Bulk modulus and longitudinal speed of sound of crystals of space group P4/mmm

For 8 crystals of space group P4/mmm, the bulk modulus and longitudinal speed of sound were calculated with PET-OMAD-S. The calculations were run in UPET, and the results are collected in the table.

| crystal | bulk modulus (GPa) | longitudinal speed of sound (km/s) |
|---|---|---|
| CaLa | 20 | 2.7 |
| HgPbTeS | 50 | 3.0 |
| SnPbSe2 | 47 | 3.2 |
| SrCa | 14 | 3.2 |
| LuYMg6 | 41 | 4.3 |
| NbMo | 197 | 5.4 |
| CaCdF4 | 98 | 5.5 |
| AlCuRh2 | 200 | 5.7 |

For AlCuRh2, a longitudinal speed of sound of 5.7 km/s is calculated, which is the highest in the table. The lowest longitudinal speed of sound is that of CaLa, 2.7 km/s. When the crystals are compared by longitudinal speed of sound, those with the higher values are mostly found to have a higher bulk modulus too.

This does not hold for every pair. LuYMg6 has a higher longitudinal speed of sound than HgPbTeS (4.3 km/s against 3.0 km/s), but a lower bulk modulus (41 GPa against 50 GPa). NbMo and CaCdF4 are almost alike in longitudinal speed of sound (5.4 km/s, 5.5 km/s) but clearly apart in bulk modulus (197 GPa, 98 GPa).